# Minimum direct gaps of crystals that contain tin

The following minimum direct gaps values were obtained from VASP calculations with HSE03. The set comprised 12 crystals that contain tin. The geometries used were taken from prior relaxations with PBEsol. The mean atomic mass listed was obtained from the formula of each crystal.

| crystal | minimum direct gap (eV) | mean atomic mass (u) |
|---|---|---|
| GeSnTeSe (R3m) | 0.25 | 99 |
| SnO2 (P3_221) | 3.10 | 50 |
| SnO2 (P4_2/nmc) | 2.39 | 50 |
| SnO2 (I4_1/amd) | 3.38 | 50 |
| SnO2 (Pa-3) | 2.35 | 50 |
| GeSnO4 (Cmmm) | 2.61 | 43 |
| SrTi2SnO6 (P4mm) | 3.13 | 40 |
| SnSiO4 (P2) | 4.28 | 35 |
| SnSiO4 (I-4) | 5.04 | 35 |
| ZrSi3Sn2O12 (P1) | 3.90 | 34 |
| Mg2SnO4 (spinel) | 3.44 | 33 |
| Si2GeSnO8 (P-4m2) | 4.95 | 31 |

A higher mean atomic mass mostly went together with a smaller minimum direct gap. SnO2 (I4_1/amd) and GeSnO4 went against this trend. SnO2 (I4_1/amd) had the higher mean atomic mass of the two (50 u against 43 u), yet its minimum direct gap was larger: 3.38 eV against 2.61 eV. Averaged over the 4 crystals that contain silicon, the minimum direct gap was 4.54 eV. For the rest it was 2.58 eV.